## Crystals of space group I-4m2: calculated transverse speed of sound and longitudinal speed of sound

Listed below are 16 crystals of space group I-4m2 together with their transverse speed of sound and longitudinal speed of sound, as calculated with MACE-MPA-0+D3(BJ) in MACE. Only the mean atomic mass is not a calculated quantity here. It is determined by the chemical formula.

| crystal | transverse speed of sound (km/s) | longitudinal speed of sound (km/s) | mean atomic mass (u) |
|---|---|---|---|
| ZrHfGe2O8 | 3.5 | 6.988 | 45.25 |
| ScNbSi2O8 | 4.7 | 8.902 | 26.84 |
| ScNbSiGeO8 | 4.1 | 8.247 | 30.55 |
| Al3AsP2 | 3.8 | 7.323 | 36.30 |
| HfSi2SnO8 | 3.9 | 7.457 | 40.11 |
| ScTaSi2O8 | 4.3 | 8.038 | 34.17 |
| ZnHg4Te5 | 1.4 | 2.841 | 150.57 |
| YNbSi2O8 | 4.2 | 8.205 | 30.50 |
| ZrHf5Si2O16 | 3.3 | 6.560 | 53.99 |
| LaTaGe2O8 | 3.2 | 6.502 | 49.43 |
| Zr5HfSi2O16 | 3.7 | 7.660 | 39.45 |
| ScTaO4 | 3.0 | 6.384 | 48.32 |
| LaTaSiGeO8 | 3.6 | 7.037 | 45.71 |
| Sc3Ga5N8 | 3.4 | 6.744 | 37.22 |
| AlGa4As5 | 2.7 | 5.032 | 68.05 |
| TaNbB2O8 | 4.7 | 8.242 | 35.29 |

There is a general tendency for the transverse speed of sound to be higher where the longitudinal speed of sound is higher. One exception is ScNbSiGeO8: its longitudinal speed of sound of 8.247 km/s is higher than that of ScTaSi2O8 (8.038 km/s), but its transverse speed of sound, 4.1 km/s, is lower than the 4.3 km/s of ScTaSi2O8. The 4 crystals that contain niobium have a mean transverse speed of sound of 4.4 km/s, the others one of 3.3 km/s.